Calculated values of the maximum gap near the Fermi level, distance to the site's neighbours and change in volume per atom are presented for 12 nitrogen-doped crystals. The calculations were carried out with VASP at the r2SCAN level.

```
crystal     crystal structure                     defect  max. gap near the Fermi level (eV)  mean distance to neighbours (Å)  change in volume (%)
SiO2                       P1  N-doped, cell of 24 atoms                               3.780                           1.7040                 1.201
HfO2                   P2_1/c  N-doped, cell of 24 atoms                               3.099                           2.2290                 0.956
Na2MoO4                spinel  N-doped, cell of 28 atoms                               2.577                           1.8438                 0.981
Al2CO                   P-6m2  N-doped, cell of 32 atoms                               2.348                           2.0229                 0.233
In2Ge2O7                 C2/m  N-doped, cell of 33 atoms                               2.081                           1.8174                 0.685
Si4SnC5                 I-4m2  N-doped, cell of 50 atoms                               1.369                           1.9345                -0.505
GeC                      P3m1  N-doped, cell of 40 atoms                               1.367                           2.0215                -0.013
GaAlP2                   P3m1  N-doped, cell of 36 atoms                               1.349                           2.0472                -3.009
Si7SnC8                    Cm  N-doped, cell of 32 atoms                               1.262                           1.9500                -0.433
RuS2                     Pa-3  N-doped, cell of 24 atoms                               0.918                           2.1821                -2.213
Al2Ga2As3P              P-4m2  N-doped, cell of 32 atoms                               0.835                           2.0156                -4.043
Y3C2I                   P-3m1  N-doped, cell of 24 atoms                               0.615                           2.5461                -1.282
```

The largest change in volume per atom in the table belongs to N-doped SiO2 (1.201 %), and the smallest to N-doped Al2Ga2As3P (-4.043 %). In broad terms, the maximum gap near the Fermi level tends to be larger where the change in volume per atom is larger. Comparing N-doped Y3C2I with N-doped GaAlP2 illustrates a departure from the trend. With a change in volume per atom of -1.282 % against -3.009 %, N-doped Y3C2I might be expected to follow the pattern, yet its maximum gap near the Fermi level of 0.615 eV is smaller than the 1.349 eV found for N-doped GaAlP2.